This page collects calculated values of density of states near the Fermi level and work function for 10 films that contain copper. All calculations were carried out in GPAW with r2SCAN.

```
crystal,crystal structure,film,DOS within 0.2 eV of the Fermi level (states/eV per atom),work function (eV)
SrCu2As2(100),I4/mmm,6.2 Å,0.369,3.843
Cu5Pt(100),C2/m,20.9 Å,0.320,4.519
NiCu2Ag(100),I-4m2,3.7 Å,0.590,4.569
CuO(101),P4_2/mmc,12.6 Å,0.580,5.462
YCuAs2(100),P4/nmm,7.7 Å,0.164,4.019
AlCu(11-20),WC type,8.3 Å,0.343,4.184
Ni2Cu5(100),C2/m,8.2 Å,0.640,4.585
Cu3Sn(100),Pmmn,4.3 Å,0.495,4.602
SrCu2Sb2(100),P4/nmm,6.8 Å,0.406,4.142
TiCu2(001),Cmcm,10.9 Å,0.623,4.597
```

The densities of states near the Fermi level range from 0.164 states/eV per atom for YCuAs2(100) to 0.640 states/eV per atom for Ni2Cu5(100). Taken as a whole, the entries with a larger work function also show a higher density of states near the Fermi level in most cases. CuO(101) and Ni2Cu5(100) run counter to this tendency. CuO(101) has the larger work function of the two, 5.462 eV against 4.585 eV, but a lower density of states near the Fermi level, 0.580 states/eV per atom against 0.640 states/eV per atom. Likewise, Cu5Pt(100) has a larger work function than SrCu2As2(100) (4.519 eV and 3.843 eV, respectively), but a lower density of states near the Fermi level (0.320 states/eV per atom and 0.369 states/eV per atom).